### Calculated maximum atomic spin moments of crystals of space group Cmcm

For 6 crystals of space group Cmcm, the maximum atomic spin moments given below were obtained from rSCAN calculations performed with VASP 6.6.1. Prior to these calculations, the geometries were relaxed with PBEsol. Only the mean atomic mass is taken directly from the formula rather than from the calculations.

```
crystal,mean atomic mass (u),max. spin moment of an atom (μB)
Ni,58.7,0.73
VSe,65.0,2.38
FeSb,88.8,2.14
MnTe,91.3,4.08
GdGa,113.5,6.94
FeBi,132.4,2.60
```

For most of the crystals, a larger maximum atomic spin moment goes together with a higher mean atomic mass. One departure from the trend involves VSe and FeSb: VSe has the larger maximum atomic spin moment of the two (2.38 μB versus 2.14 μB) but the lower mean atomic mass (65.0 u versus 88.8 u). Of all entries, GdGa shows the largest maximum atomic spin moment, 6.94 μB, and Ni the smallest, 0.73 μB.